Elastic constant C44, volume per atom, Poisson's ratio and elastic constant C11 across crystals that contain platinum

This screening covered 6 crystals that contain platinum. Their elastic constant C44, volume per atom, Poisson's ratio and elastic constant C11 were computed with PBE in CP2K and are collected in the table.

| crystal | C44 (GPa) | volume per atom (Å³) | Poisson's ratio | C11 (GPa) |
|---|---|---|---|---|
| CaPt2 (cubic Laves) | 73 | 19.102 | 0.30 | 196 |
| ScPtSb (half-Heusler) | 61 | 21.914 | 0.29 | 171 |
| Al2Pt (I4/mmm) | 94 | 15.306 | 0.36 | 167 |
| LuPtBi (half-Heusler) | 41 | 25.081 | 0.31 | 148 |
| K2PtC2 (P-3m1) | 6 | 24.584 | 0.30 | 38 |
| Rb2PtBr6 (Fm-3m) | 7 | 34.612 | 0.27 | 17 |

There is a general trend for the volume per atom to fall as the elastic constant C44 rises, although it does not hold for every crystal. The trend has exceptions. LuPtBi has a higher elastic constant C44 than K2PtC2 (41 GPa against 6 GPa), yet its volume per atom, 25.081 Å³, is larger than that of K2PtC2, 24.584 Å³.